**Mean nearest-neighbour distance and density of states near the Fermi level across sheets that contain tellurium**

We calculate the mean nearest-neighbour distance and density of states near the Fermi level of 13 sheets that contain tellurium with PBE+D3(BJ), running GPAW, and collect the results in this table.

| crystal | form | mean nearest-neighbour distance (Å) | DOS within 0.2 eV of the Fermi level (states/eV per atom) |
|---|---|---|---|
| B2TeS2 | parallel, S over S | 2.04 | 0.289 |
| As2TeC2 | 2 layers | 2.07 | 0.219 |
| Cu2TeS | single layer | 2.38 | 0.512 |
| Fe2TeSe | 3 layers | 2.44 | 0.634 |
| SiSnTe2S2 | single layer | 2.50 | 0.346 |
| VMo3Te7Se | single layer | 2.68 | 0.361 |
| VAlTe4 | 2 layers | 2.72 | 0.584 |
| HfSnTeSe3 | single layer | 2.72 | 0.187 |
| TaWTe4 | 2 layers | 2.73 | 0.537 |
| HfTeSe | 3 layers | 2.74 | 0.216 |
| ZrTeSe | turned 180°, Se over Te | 2.75 | 0.241 |
| Sn2TeSe3 | single layer | 2.77 | 0.217 |
| SrZrTe6 | single layer | 3.07 | 0.356 |

The density of states near the Fermi level varies without any clear dependence on the mean nearest-neighbour distance. B2TeS2 shows the smallest mean nearest-neighbour distance (2.04 Å), while SrZrTe6 shows the largest (3.07 Å).